The following table holds results for 14 crystals that contain nitrogen, namely their Debye temperature, bulk modulus, Poisson's ratio and longitudinal speed of sound. These were computed with SevenNet-l3i5+D3(BJ) in SevenNet 0.13.0.

| crystal | elastic Debye temperature (K) | bulk modulus (GPa) | Poisson's ratio | longitudinal speed of sound (km/s) |
|---|---|---|---|---|
| Ag2C2SN2O (Pm) | 160.99 | 15.9 | 0.334 | 2.5 |
| LiCdN (P2_1/c) | 277.32 | 59.4 | 0.339 | 4.0 |
| GaIn4N5 (I-4) | 383.00 | 140.1 | 0.331 | 5.6 |
| GaIn3N4 (P-43m) | 394.43 | 141.8 | 0.326 | 5.7 |
| AlGaIn6N8 (Pm) | 404.40 | 140.5 | 0.324 | 5.8 |
| AlNO4 (P3_221) | 551.25 | 73.7 | 0.287 | 6.6 |
| GaN (zinc blende) | 563.79 | 178.5 | 0.287 | 7.0 |
| Al2GaB3N6 (Cm) | 753.77 | 162.5 | 0.281 | 8.5 |
| Sc4GaN5 (R-3m) | 719.40 | 208.4 | 0.271 | 8.6 |
| YSc4N5 (R-3m) | 776.36 | 192.2 | 0.211 | 8.9 |
| ScBe2N2Cl (P-6m2) | 732.03 | 174.7 | 0.305 | 9.0 |
| Sc5Al3N8 (R-3m) | 804.93 | 216.4 | 0.268 | 9.3 |
| Al5GaN6 (P31m) | 822.27 | 200.2 | 0.264 | 9.6 |
| Si11GeN16 (P1) | 911.85 | 218.6 | 0.261 | 10.7 |

The longitudinal speed of sound mostly follows the Debye temperature, so that a higher Debye temperature tends to come with a higher longitudinal speed of sound. One exception is Al2GaB3N6 compared with Sc4GaN5: its Debye temperature is higher, 753.77 K against 719.40 K, but its longitudinal speed of sound of 8.5 km/s is lower than the 8.6 km/s of Sc4GaN5.